Calculations with r2SCAN+rVV10 in VASP yield the band gap and effective electron mass of 13 crystals that contain sulfur, which the table collects. The crystal structures had been relaxed beforehand with PBEsol. The column of mean atomic mass follows from the chemical formula and was not calculated.

\begin{tabular}{lrrr}
\hline
crystal & band gap (eV) & electron mass (mₑ) & mean atomic mass (u) \\
\hline
Cd4TeSeS2 (P3m1) & 0.3 & 0.109 & 90.04 \\
Ge3TeSeS (Cm) & 0.4 & 0.149 & 76.09 \\
Hf2SN2 (P6\_3/mmc) & 1.2 & 0.441 & 83.41 \\
KAsS2 (R-3m) & 1.3 & 0.237 & 44.53 \\
Sc2GaInS6 (Cm) & 1.8 & 0.828 & 46.68 \\
In2S3 (Cc) & 2.1 & 0.220 & 65.16 \\
Ca2Zn2S3O (Pmm2) & 2.2 & 0.309 & 40.39 \\
Ga2TeS2 (I4\_1md) & 2.4 & 0.389 & 66.23 \\
HfSO (P2\_13) & 3.2 & 0.911 & 75.52 \\
Li8Se3S (Pm-3m) & 3.4 & 0.371 & 27.04 \\
Li8SeS3 (Pm-3m) & 3.5 & 0.388 & 19.22 \\
CsCSN (Pnma) & 4.6 & 0.863 & 47.75 \\
CaSO4 (Cmcm) & 6.8 & 0.516 & 22.69 \\
\hline
\end{tabular}

The largest band gap in the table belongs to CaSO4, the smallest band gap to Cd4TeSeS2. In most cases, where the mean atomic mass is higher, the band gap is smaller. The tendency does not hold for HfSO and KAsS2. Although HfSO has a higher mean atomic mass (75.52 u, compared with 44.53 u), its band gap is larger: 3.2 eV against 1.3 eV. A mean band gap of 1.0 eV is found for the 3 crystals that contain tellurium, compared with 3.0 eV for the rest. A nearly equal mean atomic mass, 76.09 u for Ge3TeSeS and 75.52 u for HfSO, does not mean a similar band gap. The values are 0.4 eV and 3.2 eV.

Not all of the crystals considered here are known to be obtainable, since calculations of this kind cannot decide the question, and some exist only on paper.